### Net spin moment per atom, formation energy and mean nearest-neighbour distance of crystals of three elements

This memo covers 14 crystals of three elements. For each one the table gives the net spin moment per atom, formation energy and mean nearest-neighbour distance, calculated with PBEsol in VASP.

\begin{tabular}{lrrrr}
\hline
crystal & structure & net moment per atom (μB) & formation energy (eV/atom) & mean nearest-neighbour distance (Å) \\
\hline
TaMn2B6 & P6/mmm & 0.36 & -0.47 & 1.9249 \\
ZrRuN & P4/nmm & 0.14 & -0.02 & 2.1205 \\
TiInF4 & P-43m & 0.17 & -2.52 & 1.9742 \\
MgFeTe2 & P3m1 & 0.91 & -0.14 & 2.6497 \\
MnNiP & P-62m & 0.74 & -0.63 & 2.2333 \\
ZrVO4 & P-4m2 & 0.17 & -2.81 & 1.9843 \\
CaCo2P2 & I4/mmm & 0.21 & -0.95 & 2.3598 \\
TiV2Fe3 & P-3m1 & 0.25 & -0.26 & 2.4462 \\
ZrCoN2 & R-3m & 0.24 & -0.86 & 2.1249 \\
MnZnTe2 & P-3m1 & 1.14 & -0.05 & 2.8295 \\
Fe3Co4Pt & Cmmm & 1.88 & -0.02 & 2.4214 \\
MnNiSi & Pnma & 0.90 & -0.53 & 2.2968 \\
LiV2O5 & Pnma & 0.12 & -2.43 & 1.7362 \\
FeNi3B4 & Cm & 0.05 & -0.36 & 1.9316 \\
\hline
\end{tabular}

Sorting the table by mean nearest-neighbour distance puts most crystals in a similar order by net spin moment per atom, so a larger mean nearest-neighbour distance usually means a larger net spin moment per atom. An example against the trend: ZrRuN has a larger mean nearest-neighbour distance than TaMn2B6, 2.1205 Å compared with 1.9249 Å, and still a smaller net spin moment per atom, 0.14 μB compared with 0.36 μB. Fe3Co4Pt has the largest net spin moment per atom in the table, at 1.88 μB, and FeNi3B4 the smallest net spin moment per atom, at 0.05 μB.